Using VASP with PBE, we obtained the volume per atom and density of 7 crystals that contain sodium, listed in the table below. The mean atomic mass listed here is derived from the formula rather than calculated.

| crystal | volume per atom (Å³) | density (g/cm³) | mean atomic mass (u) |
|---|---|---|---|
| Na3Be (I4/mmm) | 25.7 | 1.259 | 19.50 |
| NaH (WC type) | 14.2 | 1.401 | 12.00 |
| Na4Sb (Im-3m) | 38.6 | 1.836 | 42.74 |
| Na2C (P6/mmm) | 16.1 | 1.997 | 19.33 |
| Na4IN (P2/m) | 30.2 | 2.137 | 38.81 |
| Na2Rh (CdI2 type) | 20.0 | 4.117 | 49.63 |
| NaInTe (P-6m2) | 30.9 | 4.751 | 88.47 |

Na4Sb reaches the largest volume per atom in the table (38.6 Å³), while NaH has the smallest (14.2 Å³). The table shows a tendency for the mean atomic mass to rise along with the volume per atom. Na4IN and Na2Rh go against this tendency. Na4IN has the larger volume per atom (30.2 Å³ against 20.0 Å³), yet its mean atomic mass, 38.81 u, is lower than that of Na2Rh, 49.63 u.